Density of states at the Fermi level and Fermi velocity of crystals that contain hafnium

We ran LDA calculations in VASP for 6 crystals that contain hafnium, and the table gives their density of states at the Fermi level and Fermi velocity. Unlike the other columns, the mean atomic mass comes from the formula and was not calculated.

```
crystal  structure  mean atomic mass (u)  DOS at the Fermi level (states/eV per atom)  mean Fermi velocity (×10⁵ m/s)
HfTiGe2      P-6m2                  92.9                                          0.8                             3.9
HfNbN2        P3m1                  74.9                                          0.7                             2.6
CaHfSi2       Amm2                  68.7                                          0.4                             4.6
HfTiN2      P4/mmm                  63.6                                          0.4                             7.8
HfN      rock salt                  96.2                                          0.3                            11.2
HfC      rock salt                  95.3                                          0.1                             5.9
```

HfTiGe2 tops the table in density of states at the Fermi level with 0.8 states/eV per atom, while HfC comes last with 0.1 states/eV per atom. The Fermi velocity and the density of states at the Fermi level tend to move in opposite directions: a higher Fermi velocity usually comes with a lower density of states at the Fermi level. The tendency does not hold for HfTiGe2 and HfNbN2. The Fermi velocity of HfTiGe2 is higher, at 3.9 ×10⁵ m/s against 2.6 ×10⁵ m/s, but its density of states at the Fermi level is higher: 0.8 states/eV per atom against 0.7 states/eV per atom.